The electron affinity and band gap listed here for 10 films with (110) faces that contain oxygen are calculated values (LDA, SIESTA 5.4.2). Geometries come from an earlier relaxation with PBEsol.

| crystal | crystal structure | film | electron affinity (eV) | band gap (eV) |
|---|---|---|---|---|
| RbAuO(110) | I4/mmm | 7.0 Å | 1.72 | 1.673 |
| TaNO(110) | C2/m | 11.1 Å | 4.56 | 2.053 |
| HfTiO4(110) | I4_1/amd | 4.8 Å | 4.58 | 3.119 |
| Y2Si2O7(110) | C2/m | 5.4 Å | 2.61 | 3.705 |
| Si2N2O(110) | Cmc2_1 | 18.8 Å | 3.26 | 3.731 |
| ZrHfO4(110) | I4_1/a | 5.4 Å | 2.70 | 2.814 |
| HfSiO4(110) | I4_1/amd | 11.6 Å | 3.69 | 4.453 |
| In2Si2O7(110) | C2/m | 5.2 Å | 5.63 | 1.891 |
| SiGeO4(110) | C222_1 | 15.0 Å | 4.34 | 4.123 |
| SiO2(110) | rutile | 8.9 Å | 4.61 | 3.431 |

The band gap is largest for HfSiO4(110) (4.453 eV) and smallest for RbAuO(110) (1.673 eV). A plot of electron affinity against band gap for these crystals would show scatter rather than a trend. The 6 crystals that contain silicon have a mean band gap of 3.556 eV, the others one of 2.415 eV.